The table lists the band gap and effective hole mass of 7 crystals of space group Imm2 that contain phosphorus, which we calculate with LAK in VASP 6.6.1. We first relax all structures with r2SCAN and then run the calculations on them. The column for the mean atomic mass follows from each formula and needs no calculation.

<table>
<tr><th>crystal</th><th>mean atomic mass (u)</th><th>band gap (eV)</th><th>hole mass (mₑ)</th></tr>
<tr><td>Al4GaP5</td><td>33.25</td><td>2.354</td><td>0.363</td></tr>
<tr><td>Al5As4P</td><td>46.56</td><td>2.128</td><td>0.352</td></tr>
<tr><td>AlGaIn3P5</td><td>59.60</td><td>2.058</td><td>0.280</td></tr>
<tr><td>GaIn4P5</td><td>68.39</td><td>1.684</td><td>0.264</td></tr>
<tr><td>Al3Ga2As4P</td><td>55.11</td><td>2.032</td><td>0.259</td></tr>
<tr><td>In3As2P</td><td>87.55</td><td>0.851</td><td>0.152</td></tr>
<tr><td>In5As4P</td><td>90.48</td><td>0.713</td><td>0.132</td></tr>
</table>

The band gap spans from 0.713 eV for In5As4P to 2.354 eV for Al4GaP5. Sorting by effective hole mass, we find that the band gap mostly rises along with it.

A comparison of GaIn4P5 and Al3Ga2As4P runs against this tendency. GaIn4P5 has the larger effective hole mass of the two (0.264 mₑ against 0.259 mₑ), while its band gap (1.684 eV) is smaller than that of Al3Ga2As4P (2.032 eV). Grouping the 4 crystals that contain aluminium gives a mean band gap of 2.143 eV. Outside this group the mean is 1.083 eV.